## Table of maximum atomic spin moment and maximum shift of a host atom for point defects in crystals that contain germanium

For 9 point defects in crystals that contain germanium, we worked out the maximum atomic spin moment and maximum shift of a host atom. The method was PBE, and the program was VASP. The table shows the values.

| crystal | crystal structure | defect | max. spin moment of an atom (μB) | max. shift of a host atom (Å) |
|---|---|---|---|---|
| Ge3SnO8 | Cmmm | Ge vacancy (site 1 of 2), cell of 23 atoms | 0.6 | 0.13 |
| GeFe2O4 | spinel | Fe-on-Ge antisite, cell of 28 atoms | 3.8 | 0.13 |
| GeSnO4 | Pnc2 | Sn vacancy, cell of 23 atoms | 0.5 | 0.19 |
| HfGeO4 | I4_1/a | Ge vacancy, cell of 23 atoms | 0.6 | 0.19 |
| MgMnGe | P4/nmm | Ge-on-Mn antisite, cell of 24 atoms | 2.5 | 0.22 |
| MgZnGe2O6 | R3 | Mg-on-Ge antisite (site 2 of 2), cell of 40 atoms | 0.2 | 0.25 |
| HfSiGe2Sn4O16 | Fmmm | Sn vacancy (site 1 of 2), cell of 23 atoms | 0.4 | 0.26 |
| Ge3N4 | P31c | N interstitial, cell of 29 atoms | 0.3 | 0.56 |
| Si2GeN4 | I-42d | N interstitial, cell of 29 atoms | 0.3 | 0.91 |

There is a trend in the table. Crystals with a larger maximum atomic spin moment tend to have a smaller maximum shift of a host atom. The Ge-on-Mn antisite in MgMnGe and the Ge vacancy in Ge3SnO8 go against this trend. The maximum atomic spin moment of the Ge-on-Mn antisite in MgMnGe is larger (2.5 μB against 0.6 μB). But its maximum shift of a host atom is larger (0.22 Å against 0.13 Å). The mean maximum shift of a host atom is 0.19 Å for the 6 crystals that contain oxygen. It is 0.56 Å for the other crystals.